### Maximum gap near the Fermi level and substitution energy of sulfur-doped crystals

Calculations with HSE06 in the unnamed plane-wave code were carried out for 9 sulfur-doped crystals, and the resulting maximum gap near the Fermi level and substitution energy are tabulated below.

| crystal | crystal structure | defect | max. gap near the Fermi level (eV) | substitution energy (eV) |
|---|---|---|---|---|
| PbSe2 | I4/mcm | S-doped, cell of 24 atoms | 0.27 | 0.1 |
| ZnCu2SiTe4 | I-42m | S-doped, cell of 32 atoms | 1.12 | -0.4 |
| SiB3 | Imma | S-doped, cell of 32 atoms | 1.27 | -0.3 |
| Cu3PSe4 | Pmn2_1 | S-doped, cell of 32 atoms | 1.35 | -0.2 |
| Sr3Ti2O7 | I4/mmm | S-doped, cell of 48 atoms | 2.89 | 4.1 |
| MgWO4 | P2/c | S-doped, cell of 24 atoms | 3.48 | 4.3 |
| CaMoO4 | I4_1/a | S-doped, cell of 24 atoms | 3.52 | 3.5 |
| BeSiN2 | Pna2_1 | S-doped, cell of 64 atoms | 3.82 | 5.5 |
| YGaO3 | Pnma | S-doped, cell of 40 atoms | 4.89 | 4.5 |

- The highest substitution energy in the table is found for S-doped BeSiN2 (5.5 eV), the lowest for S-doped ZnCu2SiTe4 (-0.4 eV).
- The maximum gap near the Fermi level mostly increases along with the substitution energy.
- S-doped PbSe2 does not follow this tendency. Compared with S-doped SiB3, it has the higher substitution energy (0.1 eV against -0.3 eV), but the smaller maximum gap near the Fermi level (0.27 eV against 1.27 eV).
- For the 4 crystals that contain oxygen, the substitution energy averages 4.1 eV. The remaining crystals average 0.9 eV.

With atoms exchanged with the pure elements as reference, the energies of the neutral defects are given.